## Calculated densities of states near the Fermi level for crystals of space group P3m1 that contain phosphorus

This table covers 8 crystals of space group P3m1 that contain phosphorus. Its columns give the densities of states near the Fermi level. The numbers come from rSCAN calculations run in VASP 6.6.1. Keep in mind how the structures were prepared. They were relaxed earlier with PBEsol. Note the mean atomic mass in the table. It depends only on the formula and is not a calculation result.

<table>
<tr><th>crystal</th><th>DOS within 0.2 eV of the Fermi level (states/eV per atom)</th><th>mean atomic mass (u)</th></tr>
<tr><td>Ga2SbP</td><td>0.026</td><td>73.05</td></tr>
<tr><td>AlB3P4</td><td>0.091</td><td>22.91</td></tr>
<tr><td>Li3Ag3AsP</td><td>0.025</td><td>56.29</td></tr>
<tr><td>Al2SbAsP2</td><td>0.235</td><td>52.10</td></tr>
<tr><td>In2SbP</td><td>0.029</td><td>95.59</td></tr>
<tr><td>ZnGeAsP</td><td>0.061</td><td>60.98</td></tr>
<tr><td>Ga2PN</td><td>0.066</td><td>46.11</td></tr>
<tr><td>InPN2</td><td>0.208</td><td>43.45</td></tr>
</table>

Now compare the density of states near the Fermi level with the mean atomic mass. Crystals with a higher density of states near the Fermi level mostly have a lower mean atomic mass. This is a tendency, not a strict rule. Be careful with this trend. For Al2SbAsP2, the density of states near the Fermi level is 0.235 states/eV per atom and the mean atomic mass is 52.10 u. For AlB3P4, the density of states near the Fermi level is 0.091 states/eV per atom and the mean atomic mass is 22.91 u. Here the higher density of states near the Fermi level comes with a mean atomic mass that is higher. Which crystal has the highest density of states near the Fermi level? The answer is Al2SbAsP2, with 0.235 states/eV per atom. The lowest density of states near the Fermi level is found for Li3Ag3AsP, with 0.025 states/eV per atom.